# Results for films with (111) faces: work function, density of states near the Fermi level, surface energy and mean nearest-neighbour distance

The table lists the work function, density of states near the Fermi level, surface energy and mean nearest-neighbour distance of 14 films with (111) faces, all calculated with PBEsol in Quantum ESPRESSO.

| crystal | crystal structure | film | work function (eV) | DOS within 0.2 eV of the Fermi level (states/eV per atom) | surface energy (J/m²) | mean nearest-neighbour distance (Å) |
|---|---|---|---|---|---|---|
| Mo(111) | bcc | 3.6 Å | 4.18 | 1.9 | 3.36 | 2.473 |
| Pt(111) | fcc | 13.6 Å | 5.86 | 1.9 | 1.82 | 2.761 |
| Rh(111) | fcc | 8.7 Å | 5.31 | 1.6 | 2.44 | 2.644 |
| Ir(111) | fcc | 13.3 Å | 5.59 | 1.1 | 2.61 | 2.680 |
| Nb(111) | bcc | 7.6 Å | 3.80 | 1.1 | 2.65 | 2.669 |
| Co(111) | fcc | 10.0 Å | 5.20 | 1.1 | 2.50 | 2.416 |
| NiW3(111) | Cu3Au type | 11.2 Å | 5.12 | 1.0 | 3.10 | 2.681 |
| Cr(111) | bcc | 7.3 Å | 4.30 | 0.9 | 3.94 | 2.288 |
| ScIn3(111) | Cu3Au type | 12.9 Å | 4.12 | 0.6 | 0.71 | 3.072 |
| IrSi2(111) | fluorite | 13.1 Å | 4.97 | 0.5 | 1.25 | 2.425 |
| W(111) | bcc | 14.6 Å | 4.29 | 0.4 | 3.84 | 2.631 |
| CuAu3(111) | Cu3Au type | 4.6 Å | 5.25 | 0.3 | 1.06 | 2.694 |
| Cu(111) | fcc | 12.4 Å | 5.02 | 0.3 | 1.62 | 2.513 |
| Au(111) | bcc | 17.8 Å | 5.09 | 0.3 | 1.21 | 2.747 |

The work function is largest for Pt(111) at 5.86 eV and smallest for Nb(111) at 3.80 eV. Knowing the mean nearest-neighbour distance of a crystal here says little about its work function. With mean nearest-neighbour distances of 2.680 Å and 2.669 Å, Ir(111) and Nb(111) are close in mean nearest-neighbour distance. Their work functions differ clearly, at 5.59 eV and 3.80 eV.